**Calculated maximum shift of a host atom, defect formation energy and outward shift of the neighbours of point defects in crystals that contain silicon**

Using the unnamed code at the PBE level, the maximum shift of a host atom, defect formation energy and outward shift of the neighbours were computed for 10 point defects in crystals that contain silicon, and the table below reports them.

| crystal | crystal structure | defect | max. shift of a host atom (Å) | defect formation energy (eV) | mean outward shift of neighbours (Å) |
|---|---|---|---|---|---|
| Si10GeC | Cm | Si vacancy (site 3 of 10), cell of 35 atoms | 0.7 | 2.72 | -0.319 |
| WMoSi4 | P2 | Mo vacancy (site 2 of 2), cell of 35 atoms | 0.1 | 2.78 | -0.077 |
| Si4SnC5 | R3m | Sn-on-Si antisite (site 3 of 4), cell of 30 atoms | 0.3 | 2.34 | 0.209 |
| Si4Ge5Sn | I-4m2 | Ge vacancy (site 1 of 3), cell of 29 atoms | 2.4 | 1.14 | -0.651 |
| SiGe11 | Cm | Ge vacancy (site 2 of 11), cell of 23 atoms | 0.4 | 2.18 | -0.149 |
| TiSiC2 | Cm | C vacancy (site 6 of 10), cell of 39 atoms | 0.1 | 1.85 | -0.089 |
| Ni5Pt3Si8 | Cm | Si-on-Ni antisite (site 2 of 4), cell of 32 atoms | 0.3 | 2.47 | 0.070 |
| SnSiO4 | P-42_1m | Sn-on-Si antisite, cell of 24 atoms | 0.2 | 3.34 | 0.176 |
| SiGe3 | Cm | Ge vacancy (site 8 of 9), cell of 35 atoms | 0.5 | 2.42 | -0.248 |
| Ti3MoSi8 | Imm2 | Ti vacancy (site 2 of 2), cell of 35 atoms | 0.2 | 2.14 | -0.111 |

- If the crystals that contain germanium are taken separately, their 4 values of maximum shift of a host atom average 1.0 Å, whereas the others average 0.2 Å.
- For most pairs of crystals in the table, the one whose maximum shift of a host atom is larger has the smaller outward shift of the neighbours.
- A counterexample appears with the Sn-on-Si antisite in Si4SnC5 and the C vacancy in TiSiC2: with 0.3 Å against 0.1 Å, the Sn-on-Si antisite in Si4SnC5 has the larger maximum shift of a host atom, and still its outward shift of the neighbours is larger, at 0.209 Å compared with -0.089 Å.
- Another case that does not follow the tendency involves the Si-on-Ni antisite in Ni5Pt3Si8 and the Ti vacancy in Ti3MoSi8. The maximum shift of a host atom of the Si-on-Ni antisite in Ni5Pt3Si8 is larger (0.3 Å against 0.2 Å), but its outward shift of the neighbours of 0.070 Å is larger than that of the Ti vacancy in Ti3MoSi8, which is -0.111 Å.

Here the defects carry no charge, and their energies are stated relative to exchanging atoms with the pure elements.